Computed band gap and density for crystals that contain strontium

The table lists the band gap and density of 7 crystals that contain strontium, calculated with r2SCAN+D3(BJ) in the unnamed code.

```
crystal               structure  band gap (eV)  density (g/cm³)
SrGeO3         cubic perovskite           1.07              6.3
BaSrTi2O6                    Cm           2.37              5.6
Sr4Bi2PN                   Amm2           0.00              5.6
NaSr2LaTi4O12             P-42m           2.30              5.1
BaSr3O8                    Immm           3.27              5.1
SrCaTi2O6                 I-42m           2.63              4.6
SrMgTi2O6                 Fm-3m           2.39              4.4
```

The largest band gap in the table belongs to BaSr3O8 (3.27 eV). The smallest belongs to Sr4Bi2PN (0.00 eV). In general, the band gap is smaller where the density is higher, although the trend is not strict. The tendency does not hold for BaSr3O8 and SrMgTi2O6. Although BaSr3O8 has a higher density (5.1 g/cm³, against 4.4 g/cm³ for SrMgTi2O6), its band gap of 3.27 eV is larger than the 2.39 eV of SrMgTi2O6. A mean band gap of 2.42 eV is found for the 4 entries that contain titanium, as against 1.45 eV for the others.